# Effective hole mass, mean nearest-neighbour distance and minimum direct gap for a set of crystals of four elements

The following table collects the calculated effective hole mass, mean nearest-neighbour distance and minimum direct gap of 9 crystals of four elements. The calculations were carried out in VASP 6.6.1 at the rev-vdW-DF2 level.

```
crystal             hole mass (mₑ)  mean nearest-neighbour distance (Å)  minimum direct gap (eV)
P2TeSeS (C2/m)                0.35                               2.3223                    0.558
GaBAsN (Amm2)                 0.29                               1.6845                    1.466
ScGe2BiTe5 (P3m1)             0.18                               2.9500                    0.670
WMo3Te2Se6 (P3m1)             1.26                               2.5765                    1.036
YGeSb3Te7 (P3m1)              0.15                               3.0155                    0.432
Zr2Sn3Se5S5 (P3m1)            0.33                               2.6433                    0.890
BiSbTe2S (Cm)                 0.28                               2.9129                    0.530
MgPb5Se2S4 (Amm2)             0.34                               2.7205                    0.885
Sc3GeSbSe7 (P3m1)             0.43                               2.7062                    0.916
```

The minimum direct gap and the mean nearest-neighbour distance tend to move in opposite directions across the table. The tendency does not hold for Sc3GeSbSe7 and P2TeSeS. With a minimum direct gap of 0.916 eV, Sc3GeSbSe7 exceeds P2TeSeS (0.558 eV), but the mean nearest-neighbour distance of Sc3GeSbSe7, 2.7062 Å, is larger than that of P2TeSeS, 2.3223 Å. With respect to the mean nearest-neighbour distance, the extremes are YGeSb3Te7 at 3.0155 Å and GaBAsN at 1.6845 Å.